## Results: elastic constant C44 and mean nearest-neighbour distance of crystals that contain phosphorus

For 8 crystals that contain phosphorus, we calculated the elastic constant C44 and mean nearest-neighbour distance with PBE in VASP, and the results are collected below.

```
crystal,structure,C44 (GPa),mean nearest-neighbour distance (Å)
Al5As2PN2,R3m,39.23,2.14
Y3BePS4,P-43m,43.84,2.38
GaInP2,P-4m2,49.97,2.45
Ga2SbP,P-4m2,44.59,2.50
AlIn5P6,P3m1,29.25,2.52
CaCd2P2,P-3m1,31.56,2.71
Na2LiInP2,P-4m2,18.92,2.73
KScPBr,R3m,15.43,2.85
```

There is a general tendency here: where the mean nearest-neighbour distance is larger, the elastic constant C44 is usually lower. This does not hold for GaInP2 and Al5As2PN2. The mean nearest-neighbour distance of GaInP2 is larger (2.45 Å against 2.14 Å), but its elastic constant C44 of 49.97 GPa is higher than the 39.23 GPa of Al5As2PN2. The mean nearest-neighbour distance ranges from 2.14 Å for Al5As2PN2 up to 2.85 Å for KScPBr.

Bear in mind that such calculations cannot tell us whether each of these crystals can be made, and some exist only on paper.